### Band gap, density and mean nearest-neighbour distance across crystals that contain selenium

This table holds calculated values of band gap, density and mean nearest-neighbour distance for 16 crystals that contain selenium. The calculations used r2SCAN and were run in GPAW. The mean atomic mass listed here is derived from the formula rather than calculated.

| crystal | mean atomic mass (u) | band gap (eV) | density (g/cm³) | mean nearest-neighbour distance (Å) |
|---|---|---|---|---|
| Zn2HgTe2Se (I-4m2) | 110.9 | 0.7 | 6.455 | 2.604 |
| LiInSe2 (I-42d) | 69.9 | 2.1 | 4.406 | 2.568 |
| TlAg2Se2 (I4/mmm) | 115.6 | 0.0 | 7.834 | 2.859 |
| ZnAlGaSe4 (I-4) | 68.3 | 2.5 | 4.695 | 2.415 |
| GeSe2 (rutile) | 76.9 | 0.0 | 5.397 | 2.514 |
| NbCu3Se2S2 (Cmm2) | 63.2 | 1.6 | 4.820 | 2.354 |
| NaGaSe2 (I4/mcm) | 62.7 | 2.1 | 4.502 | 2.625 |
| LiAsSe2 (Cc) | 60.0 | 0.9 | 4.393 | 2.479 |
| Cd3Te2Se (P-3m1) | 111.9 | 0.0 | 7.085 | 2.949 |
| Nb2Mo2Se3S3 (Pm) | 71.1 | 0.0 | 6.318 | 2.459 |
| ScSe (rock salt) | 62.0 | 0.0 | 5.056 | 2.730 |
| Ga4Ge2SeS (I-4) | 66.9 | 1.0 | 4.831 | 2.438 |
| SrAl2B2Se7 (R32) | 59.7 | 2.3 | 3.161 | 2.125 |
| Ge3Te2Se (P-3m1) | 92.0 | 0.2 | 6.138 | 2.901 |
| Ge4TeSe2S (P4/mmm) | 76.0 | 0.0 | 5.579 | 2.741 |
| CsBiSe2 (R-3m) | 125.0 | 1.3 | 6.043 | 3.139 |

The mean nearest-neighbour distance and the mean atomic mass tend to move together. Where the mean nearest-neighbour distance is larger, the mean atomic mass is mostly higher too. Compare ScSe and Nb2Mo2Se3S3: the mean nearest-neighbour distance is 2.730 Å for ScSe and 2.459 Å for Nb2Mo2Se3S3, while the mean atomic mass is 62.0 u and 71.1 u. Against the tendency, the mean atomic mass of ScSe is lower. At the top of the mean nearest-neighbour distance range stands CsBiSe2 with 3.139 Å. At the bottom stands SrAl2B2Se7 with 2.125 Å.